## Properties of nitrogen-doped crystals: distance to the site's neighbours and gap between filled and empty levels

For each of 13 nitrogen-doped crystals, the table records the distance to the site's neighbours and gap between filled and empty levels as calculated with PBE in the unnamed code.

| crystal | crystal structure | defect | mean distance to neighbours (Å) | gap between filled and empty levels (eV) |
|---|---|---|---|---|
| Cd2AgCCl | P4mm | N-doped, cell of 40 atoms | 2.315 | 0.0 |
| Sc2O3 | R-3c | N-doped, cell of 40 atoms | 2.187 | 0.8 |
| ZnCd3SeS3 | Pmm2 | N-doped, cell of 32 atoms | 2.138 | 0.0 |
| NbAlO4 | C2/m | N-doped, cell of 48 atoms | 2.074 | 0.8 |
| Li2PdO2 | Immm | N-doped, cell of 45 atoms | 2.057 | 0.6 |
| TiO2 | P4_2/mnm | N-doped, cell of 24 atoms | 2.011 | 0.6 |
| SiGeO4 | Cmmm | N-doped, cell of 24 atoms | 1.874 | 0.6 |
| MgZnW2O8 | P2 | N-doped, cell of 24 atoms | 1.866 | 0.5 |
| ZrTi2Pb3O9 | P4mm | N-doped, cell of 30 atoms | 1.846 | 0.0 |
| SiO2 | rutile | N-doped, +1% biaxial strain in the (001) plane, cell of 24 atoms | 1.823 | 0.7 |
| VS2O8 | R3 | N-doped, cell of 33 atoms | 1.630 | 0.2 |
| Al2P3H3O9 | P6_3/m | N-doped, cell of 34 atoms | 1.611 | 0.9 |
| C | – | N-doped, sheet, cell of 54 atoms | 1.409 | 0.0 |

No consistent connection between the gap between filled and empty levels and the distance to the site's neighbours can be seen among these crystals. No crystal in the table exceeds the distance to the site's neighbours of N-doped Cd2AgCCl, which is 2.315 Å, and none falls below that of N-doped C, which is 1.409 Å.